Below are the work function, mean nearest-neighbour distance and band gap of 6 films with (110) faces. The calculations used PBE+D3(BJ) as implemented in CP2K.

```
crystal        crystal structure                     film  work function (eV)  mean nearest-neighbour distance (Å)  band gap (eV)
CuTe(110)              rock salt                    3.8 Å               4.816                               2.5898          0.000
CdSnS2(110)               P4/mmm                   11.1 Å               4.165                               2.6803          0.000
Al(110)                      fcc                    8.5 Å               4.080                               2.7919          0.000
Ga5Sb2P3(110)                  –  10 Å, Sb at the surface               3.879                               2.3821          0.000
LaAs(110)              rock salt                   10.9 Å               3.300                               3.0104          0.000
Ca(110)                      fcc                    9.6 Å               2.615                               3.8559          0.000
```

The work function and the mean nearest-neighbour distance tend to move in opposite directions: a larger work function usually comes with a smaller mean nearest-neighbour distance. CdSnS2(110) and Ga5Sb2P3(110) run counter to this tendency. The work function of CdSnS2(110) (4.165 eV) exceeds that of Ga5Sb2P3(110) (3.879 eV), whereas the mean nearest-neighbour distance of CdSnS2(110) (2.6803 Å) is larger than that of Ga5Sb2P3(110) (2.3821 Å).